The surface energy and band gap of films with (11-20) faces as calculated

The table below lists the surface energy and band gap of 9 films with (11-20) faces, as I calculated them with PW91 in SIESTA 5.4.2.

```
crystal,crystal structure,film,surface energy (J/m²),band gap (eV)
Cd2SeS(11-20),R-3m,4.0 Å,0.40,1.18
ZnCdTe2(11-20),R3m,4.5 Å,0.20,2.28
CoCu(11-20),WC type,3.7 Å,2.32,0.00
MgZnO2(11-20),P3m1,9.9 Å,1.27,2.12
Ti(11-20),P6/mmm,11.3 Å,2.15,0.00
Ti4PdSi(11-20),P-6m2,9.0 Å,1.95,0.00
IrRu(11-20),R-3m,5.4 Å,3.09,0.00
MgSe(11-20),wurtzite,6.3 Å,0.48,2.82
SiPbC2(11-20),P3m1,5.1 Å,0.84,0.32
```

Of the crystals listed, IrRu(11-20) has the highest surface energy (3.09 J/m²) and ZnCdTe2(11-20) the lowest surface energy (0.20 J/m²). The band gap and the surface energy tend to move in opposite directions, with some exceptions. One deviation concerns MgZnO2(11-20) and Cd2SeS(11-20): with 2.12 eV against 1.18 eV, MgZnO2(11-20) has the larger band gap, yet its surface energy, 1.27 J/m², is higher than the 0.40 J/m² of Cd2SeS(11-20).